### Table of volume per atom and density for crystals of space group P4/nmm

This table collects calculated volume per atom and density for 7 crystals of space group P4/nmm, obtained with r2SCAN in VASP. The mean atomic mass is given by the composition and needs no calculation.

```
crystal	mean atomic mass (u)	volume per atom (Å³)	density (g/cm³)
Lu2BiN	143.23	21.914	10.85
CuBiSeO	91.87	17.286	8.83
TiAg	77.87	17.141	7.54
La4BiSbO4	95.04	23.339	6.76
Al6AuSn	59.70	17.401	5.70
CrWO6	41.48	14.022	4.91
NaBe2Ge2	37.25	15.337	4.03
```

A higher mean atomic mass mostly goes with a larger volume per atom in this table. An exception appears when Lu2BiN is compared with La4BiSbO4. With a mean atomic mass of 143.23 u against 95.04 u, Lu2BiN has the higher mean atomic mass, while its volume per atom (21.914 Å³) is smaller than that of La4BiSbO4 (23.339 Å³). Of all entries, La4BiSbO4 has the largest volume per atom (23.339 Å³) and CrWO6 the smallest volume per atom (14.022 Å³). For the 3 crystals that contain bismuth, the mean volume per atom is 20.846 Å³, against 15.975 Å³ for the rest.